**A table of distance to the site's neighbours and maximum gap near the Fermi level for scandium-doped crystals that contain oxygen**

For 12 scandium-doped crystals that contain oxygen, the distance to the site's neighbours and maximum gap near the Fermi level were calculated with PBE using VASP 6.6.1, and the results are given below.

| crystal | crystal structure | defect | mean distance to neighbours (Å) | max. gap near the Fermi level (eV) |
|---|---|---|---|---|
| ZrO2 | P4_2/nmc | Sc-doped, cell of 24 atoms | 2.10 | 3.95 |
| Ba2ZrTiO6 | Fm-3m | Sc-doped, cell of 40 atoms | 2.10 | 2.31 |
| Zr3HfO8 | Pmm2 | Sc-doped, cell of 24 atoms | 2.10 | 4.12 |
| Li2HfWO6 | R3 | Sc-doped, cell of 40 atoms | 2.12 | 2.95 |
| HfO2 | I4_1/amd | Sc-doped, cell of 30 atoms | 2.12 | 4.40 |
| ZrHfO4 | Cmmm | Sc-doped, cell of 24 atoms | 2.14 | 3.66 |
| AlInO3 | R32 | Sc-doped, cell of 40 atoms | 2.14 | 2.57 |
| Y2O3 | Ia-3 | Sc-doped, cell of 40 atoms | 2.18 | 4.08 |
| Y4ZrHfO10 | Amm2 | Sc-doped, cell of 32 atoms | 2.19 | 4.39 |
| LuAl2BiO6 | R3 | Sc-doped, cell of 40 atoms | 2.21 | 3.35 |
| La2O3 | Ia-3 | Sc-doped, cell of 40 atoms | 2.23 | 3.37 |
| YTaO4 | C2/c | Sc-doped, cell of 24 atoms | 2.30 | 3.88 |

The maximum gap near the Fermi level ranges from 2.31 eV for Sc-doped Ba2ZrTiO6 to 4.40 eV for Sc-doped HfO2. In this table, the maximum gap near the Fermi level and the distance to the site's neighbours show no clear relation. The 3 crystals that contain yttrium have a mean maximum gap near the Fermi level of 4.12 eV, while the others have one of 3.41 eV.